This section turns to 7 crystals that contain aluminium, whose effective hole mass, band gap and effective electron mass were computed with WC as implemented in GPAW and are listed in the table that follows. The crystal structures used in these calculations had previously been relaxed with PBE. The mean atomic mass requires no calculation, since it is fixed by the chemical formula alone.

```
crystal,structure,hole mass (mₑ),band gap (eV),mean atomic mass (u),electron mass (mₑ)
Al2Ga3InN6,Cm,0.581,1.663,38.50,0.183
Al3InP4,Cm,0.368,1.571,39.96,0.401
HfAl2SnO6,P4/mmm,0.381,1.618,44.72,0.472
AlGa3In2N6,Cm,0.331,0.964,45.82,0.120
Al3GaB2As6,Cm,0.196,0.303,51.82,0.214
AlAgTe2,I-42d,0.221,0.931,97.51,0.094
AlGaAg2Te4,I-4,0.137,0.476,102.86,0.059
```

Within this set, Al2Ga3InN6 has the largest effective hole mass, at 0.581 mₑ, whereas AlGaAg2Te4 has the smallest effective hole mass, at 0.137 mₑ. There is a general tendency for the effective hole mass to increase along with the band gap: a larger band gap usually goes together with a larger effective hole mass. The comparison between AlGaAg2Te4 and Al3GaB2As6 does not fit this picture. The band gap of AlGaAg2Te4 is 0.476 eV, larger than the 0.303 eV of Al3GaB2As6, but the effective hole mass of AlGaAg2Te4 is smaller, at 0.137 mₑ compared with 0.196 mₑ.